Crystals that contain aluminium: c-axis phonon-limited resistivity at 300 K, electron–phonon coupling constant and electron mean free path at 300 K

The table gives c-axis phonon-limited resistivity at 300 K, electron–phonon coupling constant and electron mean free path at 300 K of 14 crystals that contain aluminium. These are calculated values, obtained with r2SCAN in the unnamed plane-wave code. Mean atomic mass is included for reference. It is derived from the formula alone.

```
crystal	c-axis phonon-limited resistivity at 300 K (μΩ cm)	mean atomic mass (u)	electron–phonon coupling λ	electron mean free path at 300 K (nm)
NbAl5Rh4 (P4/mmm)	14.08	63.95	0.2	20.44
Al4CuIr5 (P4/mmm)	14.81	113.26	0.2	41.20
Sc3Al3Ga2Ru (P-62m)	21.97	50.70	0.3	7.94
TiNb2AlC2 (P6_3/mmc)	60.25	47.45	0.3	9.54
Al5W (R-3c)	20.56	53.12	0.3	11.97
TiTa2AlC2 (P6_3/mmc)	51.58	76.80	0.3	9.86
Nb2AlN (P6_3/mmc)	38.19	56.70	0.3	7.31
V2AlC (P6_3/mmc)	64.27	35.22	0.4	6.79
AlAg (P3m1)	9.48	67.43	0.4	16.31
TiAl (P4/mmm)	26.35	37.42	0.4	6.12
V2AlC (R3m)	68.35	35.22	0.4	6.67
AlB2 (P6/mmm)	3.55	16.20	0.5	27.26
NbAlC2 (R-3m)	56.20	35.98	0.8	5.41
Nb4Al3 (P6/mmm)	30.23	64.65	0.8	2.39
```

The trend is negative. Crystals whose c-axis phonon-limited resistivity at 300 K is higher usually show a shorter electron mean free path at 300 K. TiNb2AlC2 and TiAl go against this. TiNb2AlC2 has the higher c-axis phonon-limited resistivity at 300 K (60.25 μΩ cm against 26.35 μΩ cm), yet its electron mean free path at 300 K is longer: 9.54 nm against 6.12 nm. The electron mean free path at 300 K ranges from 2.39 nm for Nb4Al3 to 41.20 nm for Al4CuIr5.